Each of the 9 films with (11-20) faces below was calculated with PBEsol in Quantum ESPRESSO 7.5, and the table gives the resulting work function and surface energy.

| crystal | crystal structure | film | work function (eV) | surface energy (J/m²) |
|---|---|---|---|---|
| FeCo6(11-20) | R-3m | 4.9 Å | 4.5 | 2.85 |
| Co2Cu(11-20) | CdI2 type | 6.2 Å | 4.5 | 2.58 |
| SiC2(11-20) | P-3m1 | 8.7 Å | 4.9 | 1.89 |
| Al3Ir(11-20) | R-3m | 4.3 Å | 4.5 | 1.72 |
| Al6Ni(11-20) | R-3m | 7.0 Å | 4.2 | 1.28 |
| YAl2Si2(11-20) | P-3m1 | 6.3 Å | 4.1 | 1.20 |
| MnSb(11-20) | NiAs type | 8.0 Å | 4.4 | 1.14 |
| SrLa(11-20) | WC type | 15.4 Å | 2.6 | 0.58 |
| In2Bi(11-20) | P-6m2 | 8.1 Å | 3.7 | 0.40 |

The largest work function in the set belongs to SiC2(11-20) at 4.9 eV, the smallest to SrLa(11-20) at 2.6 eV. As a tendency, the crystals with the larger work functions are also those with the higher surface energies, with some exceptions. This does not hold for SiC2(11-20) against FeCo6(11-20). With 4.9 eV its work function is larger than the 4.5 eV of FeCo6(11-20), but its surface energy is lower: 1.89 J/m² compared with 2.85 J/m².